**Crystals that contain sulfur and their band gaps**

This table collects calculated band gaps for 11 crystals that contain sulfur, obtained with PW91 as implemented in FLEUR. Before these calculations, all structures had been relaxed with PBE. The column of mean atomic mass derives from the chemical formula rather than from the calculations.

| crystal | structure | band gap (eV) | mean atomic mass (u) |
|---|---|---|---|
| Sn2SeS | Pmm2 | 0.0 | 87.1 |
| ZnHg2S3 | P3m1 | 0.0 | 93.8 |
| CaS | rock salt | 2.4 | 36.1 |
| Hg2SeS | R-3m | 0.0 | 128.1 |
| Zn2SeS | P-4m2 | 1.4 | 60.4 |
| Zn3CdS4 | P3m1 | 1.5 | 54.6 |
| ZnCd2S3 | P3m1 | 1.1 | 64.4 |
| Ge2SeS | R-3m | 0.0 | 64.1 |
| La3Se2S | Immm | 0.0 | 101.1 |
| HfSO | P2_13 | 2.9 | 75.5 |
| ZnS | P3m1 | 2.0 | 48.7 |

The 5 crystals that contain selenium have a mean band gap of 0.3 eV, while the others average 1.6 eV. On the whole, the band gap runs against the mean atomic mass, with a higher mean atomic mass usually accompanied by a smaller band gap. For HfSO and Zn2SeS, the tendency is reversed. Although HfSO has the higher mean atomic mass (75.5 u against 60.4 u), its band gap of 2.9 eV is larger than that of Zn2SeS, 1.4 eV.